Tin vacancies in crystals that contain carbon: maximum shift of a host atom, outward shift of the neighbours and defect formation energy

Each row holds one of 11 tin vacancies in crystals that contain carbon, together with its maximum shift of a host atom, outward shift of the neighbours and defect formation energy. The values come from PBEsol calculations run in GPAW 26.7.0.

```
crystal      crystal structure                                      defect  max. shift of a host atom (Å)  mean outward shift of neighbours (Å)  defect formation energy (eV)
Ge6SnC                    P3m1                Sn vacancy, cell of 31 atoms                          0.580                                 0.369                           3.4
SnGeSiC                   P3m1                Sn vacancy, cell of 35 atoms                          0.458                                 0.328                           3.3
Si4Ge3Sn2C3               P3m1  Sn vacancy (4-fold site), cell of 35 atoms                          0.294                                 0.244                           4.4
Si2GeSnC2                I-4m2                Sn vacancy, cell of 29 atoms                          0.146                                 0.143                           2.9
Si4GeSn2C5                P3m1  Sn vacancy (site 2 of 2), cell of 35 atoms                          0.547                                 0.054                           3.5
SiSnC2                    P3m1  Sn vacancy (site 3 of 3), cell of 35 atoms                          0.158                                -0.026                           5.5
Si4SnC5                    R3m                Sn vacancy, cell of 39 atoms                          0.161                                -0.032                           4.4
Ge2Sn3C                   P3m1  Sn vacancy (next to 1 C), cell of 23 atoms                          0.733                                -0.104                           1.8
Si5Ge4Sn3C4               P3m1  Sn vacancy (next to 3 C), cell of 47 atoms                          2.400                                -0.167                           0.8
Si5Sn2C                   Cmm2                Sn vacancy, cell of 31 atoms                          0.618                                -0.260                           1.4
Si7Sn2C                     Cm  Sn vacancy (site 2 of 2), cell of 29 atoms                          1.308                                -0.624                           1.1
```

On the whole, maximum shift of a host atom and defect formation energy move in opposite directions: where the maximum shift of a host atom is larger, the defect formation energy tends to be lower. For the Sn vacancy in Si4Ge3Sn2C3 and the Sn vacancy in Si2GeSnC2 the tendency is reversed: maximum shift of a host atom 0.294 Å against 0.146 Å, defect formation energy 4.4 eV against 2.9 eV, so the Sn vacancy in Si4Ge3Sn2C3 has the larger maximum shift of a host atom but the higher defect formation energy. Of all entries, the Sn vacancy in Si5Ge4Sn3C4 has the largest maximum shift of a host atom (2.400 Å) and the Sn vacancy in Si2GeSnC2 the smallest (0.146 Å). For the defects, which are all neutral, energies are given relative to the pure elements as the source and sink of atoms.